In Quantum ESPRESSO, with PBEsol, the distance to the site's neighbours, substitution energy, change in volume per atom and density of states near the Fermi level were calculated for 13 tungsten-doped crystals, and the table reports the results.

| crystal | crystal structure | defect | mean distance to neighbours (Å) | substitution energy (eV) | change in volume (%) | DOS within 0.4 eV of the Fermi level (states/eV per atom) |
|---|---|---|---|---|---|---|
| RuO2 | P4_2/mnm | W-doped, cell of 24 atoms | 1.9395 | -2.933 | 1.62 | 0.61 |
| Ti4CN | Cmmm | W-doped, cell of 24 atoms | 2.0799 | 0.641 | -0.36 | 0.53 |
| TaVC2 | I4_1/amd | W-doped, cell of 32 atoms | 2.1479 | 1.307 | -0.56 | 0.51 |
| ZrTiN2 | P-6m2 | W-doped, cell of 36 atoms | 2.1563 | 2.744 | -1.07 | 0.33 |
| ZrTiTaN3 | P3m1 | W-doped, cell of 24 atoms | 2.1923 | 1.912 | -0.26 | 0.37 |
| TiB2 | P6/mmm | W-doped, cell of 24 atoms | 2.3697 | 2.162 | -0.02 | 0.20 |
| HfB2 | P6/mmm | W-doped, cell of 24 atoms | 2.4667 | 2.671 | -1.78 | 0.16 |
| TiMoSi4 | F222 | W-doped, cell of 36 atoms | 2.6482 | 0.469 | 0.04 | 0.37 |
| Zr3Ti2Si3 | P6_3/mcm | W-doped, cell of 32 atoms | 2.6708 | 0.634 | -0.47 | 0.57 |
| Mo | bcc | W-doped, cell of 32 atoms | 2.7121 | -0.012 | 0.08 | 0.63 |
| Ti2Pd3Si2 | R3m | W-doped, cell of 28 atoms | 2.8783 | 2.985 | -0.03 | 0.56 |
| TaCd3 | P4/mmm | W-doped, +0.5% biaxial strain in the (001) plane, cell of 32 atoms | 2.9675 | 1.092 | -0.41 | 0.36 |
| Zr3Ta3Mo2Si4 | Amm2 | W-doped, cell of 24 atoms | 3.0193 | 0.196 | -0.06 | 0.64 |

Taken over the whole table, a lower density of states near the Fermi level is mostly found together with a higher substitution energy. An exception is W-doped Ti2Pd3Si2 against W-doped TaCd3: W-doped Ti2Pd3Si2 has the higher substitution energy of the two (2.985 eV against 1.092 eV), yet its density of states near the Fermi level of 0.56 states/eV per atom is higher than that of W-doped TaCd3 (0.36 states/eV per atom). For the defects, which are neutral, the energies assume that atoms are exchanged with the pure elements.